The following table holds the surface energy, band gap, ionisation energy and mean nearest-neighbour distance of 11 films that contain niobium. Each value was obtained from a PBEsol calculation in VASP.

| crystal | crystal structure | film | surface energy (J/m²) | band gap (eV) | ionisation energy (eV) | mean nearest-neighbour distance (Å) |
|---|---|---|---|---|---|---|
| TaNbAg2O6(11-20) | R-3 | 8.2 Å | 1.0 | 1.7 | 6.0 | 1.98 |
| NaNbO3(11-20) | R3c | 11.0 Å | 0.9 | 2.5 | 6.5 | 1.97 |
| NbInO4(001) | P2/c | 10.3 Å | 1.3 | 2.6 | 6.8 | 1.93 |
| LuNbO4(001) | P2/c | 7.8 Å | 1.0 | 3.5 | 7.3 | 1.93 |
| NbNO(100) | I4_1md | 7.8 Å | 0.8 | 1.4 | 6.4 | 1.91 |
| MgTaNbO6(100) | P-42_1m | 7.1 Å | 1.1 | 2.8 | 7.9 | 1.91 |
| NbCuO3(11-20) | R-3c | 7.7 Å | 0.9 | 1.0 | 5.7 | 1.87 |
| NbSi3C4(11-20) | P3m1 | 6.3 Å | 2.3 | 0.3 | 4.5 | 1.85 |
| NbAlO4(100) | C2/m | 5.8 Å | 0.7 | 3.7 | 7.6 | 1.84 |
| NbPO5(100) | P4/nmm | 16.1 Å | 1.3 | 2.4 | 7.7 | 1.61 |
| NbBO4(110) | I4_1/amd | 8.8 Å | 1.5 | 2.7 | 7.9 | 1.57 |

As a rule, a higher ionisation energy goes with a larger band gap, though the rule need not hold for every pair. The tendency does not hold for NbBO4(110) and NbAlO4(100). Although the ionisation energy is higher for NbBO4(110), at 7.9 eV compared with 7.6 eV, its band gap of 2.7 eV is smaller than the 3.7 eV of NbAlO4(100).